# Point defects in crystals that contain tellurium and their gap between filled and empty levels and outward shift of the neighbours

Listed here are 16 point defects in crystals that contain tellurium together with their gap between filled and empty levels and outward shift of the neighbours. The calculations used PBEsol as implemented in GPAW.

\begin{tabular}{lrrrr}
\hline
crystal & crystal structure & defect & gap between filled and empty levels (eV) & mean outward shift of neighbours (Å) \\
\hline
GaTe & – & Ga vacancy, sheet, cell of 35 atoms & 0.00 & -0.653 \\
Ga2TeSe & – & Ga vacancy (next to 1 Ga and 3 Se), sheet, cell of 35 atoms & 0.00 & -0.635 \\
Ga7Te10 & R32 & Te vacancy (site 2 of 5), cell of 33 atoms & 0.71 & -0.277 \\
YInTeSe & R3m & Y-on-In antisite, cell of 28 atoms & 0.00 & -0.173 \\
Ge3TeSeS & P3m1 & Te vacancy, cell of 23 atoms & 0.33 & -0.153 \\
MoTe2 & – & Mo vacancy, sheet, cell of 35 atoms & 0.00 & -0.122 \\
Bi4Te5Se & – & Te vacancy (site 1 of 3), sheet, cell of 19 atoms & 0.55 & -0.090 \\
GeSb2Te3S & – & Sb vacancy (site 1 of 2), sheet, cell of 27 atoms & 0.00 & -0.013 \\
AgAuTe4 & P2/c & Ag-on-Au antisite, cell of 24 atoms & 0.00 & 0.026 \\
SnPb3Te4 & Pm-3m & Pb-on-Sn antisite, cell of 32 atoms & 0.06 & 0.038 \\
GeTe & – & Te-on-Ge antisite, sheet, cell of 36 atoms & 0.32 & 0.053 \\
SnPbTeS & R3m & Sn-on-S antisite, cell of 28 atoms & 0.00 & 0.091 \\
Cd3Te2Se & Pm & Te-on-Se antisite (site 2 of 2), cell of 24 atoms & 0.50 & 0.115 \\
SrBi2Te4 & – & Bi vacancy, sheet, cell of 27 atoms & 0.21 & 0.140 \\
TlMo3Te3 & P6\_3/m & Te-on-Mo antisite, cell of 28 atoms & 0.13 & 0.151 \\
PbBi2Te4 & – & Bi vacancy, sheet, cell of 27 atoms & 0.00 & 0.158 \\
\hline
\end{tabular}

The Bi vacancy in PbBi2Te4 and the Ga vacancy in GaTe mark the two ends of the range in outward shift of the neighbours, with 0.158 Å and -0.653 Å. The outward shift of the neighbours and the gap between filled and empty levels of these crystals vary independently, as far as the table shows. The mean outward shift of the neighbours is -0.522 Å among the 3 crystals that contain gallium and 0.017 Å among the others.